Films with (100) faces that contain arsenic compared by band gap and electron affinity

Below are 6 films with (100) faces that contain arsenic. Their band gap and electron affinity were calculated using LAK as implemented in VASP 6.6.1. The crystal structures had been relaxed beforehand with PBE.

| crystal | crystal structure | film | band gap (eV) | electron affinity (eV) |
|---|---|---|---|---|
| In5Sb3As2(100) | I-4m2 | 4.6 Å | 1.155 | 3.806 |
| Ga2In3As5(100) | I-4m2 | 4.3 Å | 1.451 | 3.821 |
| In3AsP2(100) | I-4m2 | 8.5 Å | 1.551 | 3.884 |
| In3Sb2As(100) | I-4m2 | 9.2 Å | 0.903 | 3.906 |
| Al2GaAs2P(100) | Imm2 | 8.0 Å | 1.774 | 3.962 |
| AlGa2As3(100) | I-4m2 | 10.2 Å | 1.363 | 4.024 |

Knowing the band gap of a crystal here says little about its electron affinity. Splitting the table, the 3 crystals that contain gallium give a mean band gap of 1.529 eV, the remainder 1.203 eV. The largest band gap belongs to Al2GaAs2P(100) (1.774 eV), the smallest band gap to In3Sb2As(100) (0.903 eV).